## Calculated density, mean nearest-neighbour distance and formation energy for crystals of space group Pmm2

Here are density, mean nearest-neighbour distance and formation energy for 11 crystals of space group Pmm2. None of these are measured. They were calculated with LDA in SIESTA. The mean atomic mass does not depend on the method. It follows from the formula.

| crystal | density (g/cm³) | mean nearest-neighbour distance (Å) | formation energy (eV/atom) | mean atomic mass (u) |
|---|---|---|---|---|
| Pd5Re3 | 16.063 | 2.67 | 0.00 | 136.3 |
| CuIrMo2 | 13.525 | 2.66 | -0.06 | 111.9 |
| TaNb3Bi2As2 | 10.861 | 2.68 | -0.11 | 128.4 |
| BaCaHf2O6 | 7.691 | 2.14 | -3.83 | 63.0 |
| BaZr2PbO6 | 7.279 | 2.17 | -3.42 | 62.3 |
| In4SbN3 | 6.921 | 2.25 | -0.08 | 77.9 |
| Ga2In2AsN3 | 6.468 | 2.10 | -0.33 | 60.8 |
| MgPbI2O2 | 6.272 | 2.41 | -1.59 | 86.2 |
| ZrTi2CoSi4 | 5.222 | 2.43 | -0.55 | 44.8 |
| Mg2Zn2Te3S | 4.475 | 2.53 | -0.66 | 74.3 |
| KInSeO | 4.189 | 2.33 | -1.22 | 62.2 |

Pd5Re3 has the highest density, at 16.063 g/cm³. KInSeO has the lowest, at 4.189 g/cm³. Compare mean atomic mass and density. In most cases, the crystal with the higher mean atomic mass also has the higher density. The tendency does not hold for MgPbI2O2 and BaCaHf2O6. The mean atomic mass is 86.2 u for MgPbI2O2 and 63.0 u for BaCaHf2O6. The density is 6.272 g/cm³ for MgPbI2O2 and 7.691 g/cm³ for BaCaHf2O6, so lower for MgPbI2O2. MgPbI2O2 is less dense than BaCaHf2O6, although its atoms are heavier. The reason is volume. Each atom of MgPbI2O2 takes up 22.82 Å³, against 13.61 Å³ in BaCaHf2O6. Density is mean atomic mass over volume per atom, so this explains the difference fully.